**Computed outward shift of the neighbours, maximum atomic spin moment and maximum gap near the Fermi level of point defects in crystals that contain nitrogen**

Gathered in the table are 7 point defects in crystals that contain nitrogen, together with their outward shift of the neighbours, maximum atomic spin moment and maximum gap near the Fermi level as calculated with the unnamed code using HSE06.

| crystal | crystal structure | defect | mean outward shift of neighbours (Å) | max. spin moment of an atom (μB) | max. gap near the Fermi level (eV) |
|---|---|---|---|---|---|
| ZnN6 | C2 | N vacancy (site 8 of 8), cell of 41 atoms | -0.43 | 0.203 | 2.450 |
| SrN6 | Fddd | N vacancy (3-fold site), cell of 55 atoms | -0.78 | 0.210 | 3.591 |
| PdN2O6 | – | N vacancy, sheet, cell of 35 atoms | -0.37 | 0.330 | 3.061 |
| HC2N3 | Cmc2_1 | H vacancy, cell of 47 atoms | 0.08 | 0.510 | 3.610 |
| SiGe4SnN8 | I-4 | Ge vacancy, cell of 27 atoms | 0.08 | 0.660 | 1.466 |
| Y2CN2O2 | P6_3/mmc | C vacancy, cell of 41 atoms | -0.59 | 0.399 | 2.782 |
| LiH3C3N3ClO3 | R3m | H vacancy, cell of 27 atoms | -0.40 | 0.457 | 2.946 |

The data suggest that the maximum atomic spin moment is generally larger in crystals whose outward shift of the neighbours is larger. A counterexample is provided by the N vacancy in ZnN6, whose outward shift of the neighbours is larger than that of the N vacancy in SrN6 (-0.43 Å against -0.78 Å) while its maximum atomic spin moment is smaller (0.203 μB against 0.210 μB).